I have now computed change in volume per atom and substitution energy for 13 point defects in crystals that contain tungsten with PBE+D3(BJ), running GPAW 26.7.0, and the results are collected in the following table.

| crystal | crystal structure | defect | change in volume (%) | substitution energy (eV) |
|---|---|---|---|---|
| W2Mo2SeS7 | P3m1 | Sb-doped, cell of 48 atoms | 1.198 | 2.824 |
| WMoTeS3 | P-6m2 | Sb-doped, cell of 36 atoms | 0.884 | 2.449 |
| W3MoSe3S5 | P3m1 | Sb-doped, cell of 36 atoms | 0.456 | 2.162 |
| WS2 | P6_3/mmc | As-doped, +3% biaxial strain in the (0001) plane, cell of 24 atoms | -0.648 | 1.973 |
| W3MoS8 | Pmm2 | P-doped, cell of 24 atoms | -0.895 | 1.829 |
| WTeS | P-3m1 | I-doped, −2.25% biaxial strain in the (0001) plane, cell of 24 atoms | 0.351 | 1.072 |
| W2SeS3 | P3m1 | Cl-doped, cell of 24 atoms | -1.036 | 0.921 |
| W2TeS3 | Pmn2_1 | Br-doped, cell of 24 atoms | -1.370 | 0.539 |
| W2SnS6 | P3m1 | Se-doped, cell of 36 atoms | 0.527 | 0.449 |
| TaWSe2S2 | P-6m2 | Nb-doped, cell of 24 atoms | -0.058 | -0.030 |
| TaWSeS3 | P3m1 | Nb-doped, cell of 24 atoms | -0.156 | -0.091 |
| W2Mo2Se5S3 | P3m1 | Sc-doped, cell of 36 atoms | 1.327 | -0.170 |
| NbWSe4 | P-3m1 | Cl-doped, cell of 36 atoms | -0.433 | -1.024 |

Of the crystals in the table, Sb-doped W2Mo2SeS7 has the highest substitution energy (2.824 eV) and Cl-doped NbWSe4 the lowest substitution energy (-1.024 eV). As far as these results go, there is no clear link between change in volume per atom and substitution energy. Among the crystals that contain molybdenum, 5 in all, the substitution energy averages 1.819 eV, against 0.476 eV for the others. Each defect here is neutral, and its energy assumes that atoms are exchanged with the pure elements.